The table below lists the volume per atom and formation energy of 10 crystals that contain nickel. All values were calculated with PET-OMat-S in UPET.

| crystal | structure | volume per atom (Å³) | formation energy (eV/atom) |
|---|---|---|---|
| Ni2AsP | Amm2 | 13.5 | −0.343 |
| NiPdPt4Si3 | Pm | 14.2 | −0.644 |
| InNi3CuAg | P-6m2 | 13.9 | 0.148 |
| Ni2Pt6Si3Ge | Pm | 14.6 | −0.523 |
| MnNiAs | Pmm2 | 13.3 | −0.204 |
| Fe4Ni7Pt5 | Cmm2 | 12.7 | −0.169 |
| Mn3Fe3Ni4 | P4/mmm | 11.2 | −0.016 |
| Al3NiRu2 | Pmmm | 13.1 | −0.701 |
| Mg2Ni | P6_222 | 17.0 | −0.169 |
| Cd2Ni6HgPb3 | P-6m2 | 18.2 | 0.059 |

- In this table, the volume per atom and the formation energy do not seem to be related in any clear way.
- The crystal with the largest volume per atom is Cd2Ni6HgPb3 (18.2 Å³), and the one with the smallest volume per atom is Mn3Fe3Ni4 (11.2 Å³).
- MnNiAs and Al3NiRu2 have nearly the same volume per atom, 13.3 Å³ and 13.1 Å³, but their formation energy differs clearly: −0.204 eV/atom against −0.701 eV/atom.